We calculated the band gaps of 7 crystals with the zinc-blende structure with LDA, running the calculations in FLEUR. The table gathers the results. The structures used here were relaxed beforehand with PBE, another method. The mean atomic mass is listed for convenience. It is taken from the formula, not from the calculations.

| crystal | band gap (eV) | mean atomic mass (u) |
|---|---|---|
| BN | 4.33 | 12.4 |
| ZnS | 1.78 | 48.7 |
| CuCl | 0.38 | 49.5 |
| NbC | 0.00 | 52.5 |
| ScAs | 1.48 | 59.9 |
| AgCl | 0.98 | 71.7 |
| MgTe | 2.10 | 76.0 |

The band gap and the mean atomic mass do not follow each other in any clear way across these crystals. Start by finding the ends of the range. BN has the largest band gap in the table, 4.33 eV, and NbC has the smallest band gap, 0.00 eV.